The table below collects the maximum zone-centre phonon frequency without LO shift, shear modulus and bulk modulus of 11 crystals that contain bismuth, all of them calculated with PET-MAD-S 1.6 in UPET.

```
crystal	max. phonon at Γ, no LO shift (cm⁻¹)	shear modulus (GPa)	bulk modulus (GPa)
WMoBiP3 (Cm)	429.61	96	147
Zr5Bi4 (P6_3/mcm)	213.92	40	93
Ca3Ag3BiP2 (P-6)	236.25	35	59
Sc2BiF9 (Cmmm)	595.57	32	81
Al2In2Bi3P (Pmm2)	371.12	23	45
CuAu3Bi4 (P2/m)	152.04	19	78
BaSrBi (I4/mmm)	112.44	19	24
CuAg5Bi2 (Pmm2)	143.30	16	76
In2BiSbTe4 (C2/m)	121.55	15	31
Cd3BiAs (Cmme)	184.16	10	37
Cs2CuBiI6 (P4/mmm)	117.66	10	20
```

- Comparing the bulk modulus with the maximum zone-centre phonon frequency without LO shift, one finds that the two mostly rise together, a higher bulk modulus going with a higher maximum zone-centre phonon frequency without LO shift in most of the table.
- Compare CuAu3Bi4 and Al2In2Bi3P. Although the bulk modulus of CuAu3Bi4 is higher (78 GPa against 45 GPa), its maximum zone-centre phonon frequency without LO shift (152.04 cm⁻¹) is lower than the 371.12 cm⁻¹ of Al2In2Bi3P.
- Among the 3 crystals that contain copper, the maximum zone-centre phonon frequency without LO shift is 137.67 cm⁻¹ on average, while the remaining crystals give a mean of 283.08 cm⁻¹.
- Of the crystals listed, Sc2BiF9 has the highest maximum zone-centre phonon frequency without LO shift, 595.57 cm⁻¹, and BaSrBi the lowest, at 112.44 cm⁻¹.